Calculated Fermi velocity and minimum optical phonon frequency for crystals that contain titanium

The numbers below are calculated, not measured: Fermi velocity and minimum optical phonon frequency for 18 crystals that contain titanium, obtained with LDA in GPAW.

```
crystal,structure,mean Fermi velocity (×10⁵ m/s),min. optical phonon at Γ (cm⁻¹)
TiS,WC type,2.278,357
TiAl,P4/mmm,3.627,274
TiRe,Cmmm,4.777,216
TiAl3,I4/mmm,4.663,204
Ti2MnCr,Heusler,3.408,192
TiTaMo2,Heusler,5.226,190
Ti2CuMo,Heusler,3.734,189
Ti2RuMo,Heusler,4.936,186
NaTiS2,R-3m,3.216,160
TiW,Cmmm,4.322,159
Ti2CuRu,P4/mmm,2.717,150
TiPd3,Cu3Au type,2.147,147
TiGaAu2,Heusler,4.212,91
TiNbGa2,Pmmm,4.687,88
HfTiGe2,Amm2,3.895,50
TiTaSi2,Pmmm,5.315,-62
TiCo2Bi,Heusler,1.612,-97
TiMoSi2,Pmmm,5.020,-110
```

If you sort by Fermi velocity, TiTaSi2 comes out on top with 5.315 ×10⁵ m/s and TiCo2Bi at the bottom with 1.612 ×10⁵ m/s. For these crystals, knowing the Fermi velocity doesn't tell you much about the minimum optical phonon frequency. Averaged over the 4 crystals that contain molybdenum, the Fermi velocity comes to 4.729 ×10⁵ m/s, compared with 3.634 ×10⁵ m/s for the remaining ones. Compare TiTaMo2 and TiTaSi2. Their Fermi velocity is almost equal, 5.226 ×10⁵ m/s and 5.315 ×10⁵ m/s, while the minimum optical phonon frequency is 190 cm⁻¹ for TiTaMo2 and -62 cm⁻¹ for TiTaSi2. In the phonon table, a negative frequency is how an imaginary frequency is reported. An imaginary mode tells you that the structure is not stable in this form.